### Band gap and surface energy of films with (100) faces that contain selenium

Listed here are 8 films with (100) faces that contain selenium together with their band gap and surface energy, which were obtained from PBEsol calculations in VASP 6.6.1.

```
crystal          crystal structure   film  band gap (eV)  surface energy (J/m²)
Pb2SeS(100)                 Pmn2_1  4.3 Å          1.591                  0.254
Zn3CdHgSe5(100)               Imm2  6.2 Å          1.217                  0.373
Te8Se(100)                      C2  7.4 Å          0.763                  0.195
Pb4TeSe2S(100)              I4/mmm  9.2 Å          0.342                  0.269
SbSe3(100)                  P4/mmm  5.8 Å          0.000                  0.309
TiSe(100)                     Pnma  6.4 Å          0.000                  1.361
PdSeS(100)                  Pca2_1  8.7 Å          0.000                  0.630
Ta2Se(100)                  P4/nmm  8.4 Å          0.000                  2.125
```

Crystals with a higher surface energy tend to have a smaller band gap. This does not hold for Zn3CdHgSe5(100) compared with Pb4TeSe2S(100). With a higher surface energy, 0.373 J/m² versus 0.269 J/m², Zn3CdHgSe5(100) nonetheless has a larger band gap, 1.217 eV versus 0.342 eV.